## Computed volume per atom, formation energy and density for crystals of space group P3m1

We calculated the volume per atom, formation energy and density of 7 crystals of space group P3m1. The method was PBE. The calculations ran in VASP. Note the difference between the columns. The mean atomic mass follows from the formula, not from the calculations.

| crystal | mean atomic mass (u) | volume per atom (Å³) | formation energy (eV/atom) | density (g/cm³) |
|---|---|---|---|---|
| Al5InAs3N3 | 43.04 | 16.9 | -0.4297 | 4.22 |
| Ga8Sb3As2P3 | 72.86 | 24.9 | -0.2323 | 4.86 |
| Ge2Sn | 87.99 | 28.0 | 0.0446 | 5.22 |
| AlGa4SbN6 | 42.64 | 12.5 | -0.3376 | 5.66 |
| TaNb3Si2C6 | 48.99 | 13.0 | 0.0021 | 6.26 |
| Ti2NbMo3N6 | 46.71 | 10.1 | -0.8158 | 7.71 |
| TaNbC2 | 74.47 | 11.2 | -0.6368 | 10.99 |

The formation energy ranges from -0.8158 eV/atom for Ti2NbMo3N6 to 0.0446 eV/atom for Ge2Sn. The formation energy and the volume per atom tend to rise together. There may be exceptions. The tendency does not hold for AlGa4SbN6 and Al5InAs3N3. The formation energy of AlGa4SbN6 is -0.3376 eV/atom, that of Al5InAs3N3 is -0.4297 eV/atom. The volume per atom of AlGa4SbN6 is 12.5 Å³, that of Al5InAs3N3 is 16.9 Å³, so it is smaller for AlGa4SbN6. Split the table into two groups. The 3 crystals that contain nitrogen have a mean formation energy of -0.5277 eV/atom. The rest have a mean of -0.2056 eV/atom.

Measured volumes are usually slightly smaller than those from PBE. This makes the calculated densities slightly too low.